Volumes per atom of crystals of space group I4/mmm

Calculated values of the volumes per atom are reported for 7 crystals of space group I4/mmm. VASP 6.6.1 was used throughout, with PBE as the method. The mean atomic mass in the table is not a result of the calculations but follows directly from the chemical formula.

| crystal | mean atomic mass (u) | volume per atom (Å³) |
|---|---|---|
| Ca3O | 34.1 | 27.5 |
| Sc2I | 72.3 | 26.7 |
| Sr2V | 75.4 | 38.6 |
| GaSn3 | 106.5 | 26.1 |
| Ti3Se | 55.6 | 16.2 |
| Rb2Si2B | 47.6 | 27.0 |
| Fe3Cl | 50.7 | 13.7 |

When the volume per atom is compared with the mean atomic mass, no clear pattern emerges. Measured volumes are, as a rule, slightly smaller than those calculated with PBE. The calculated densities are accordingly somewhat too low.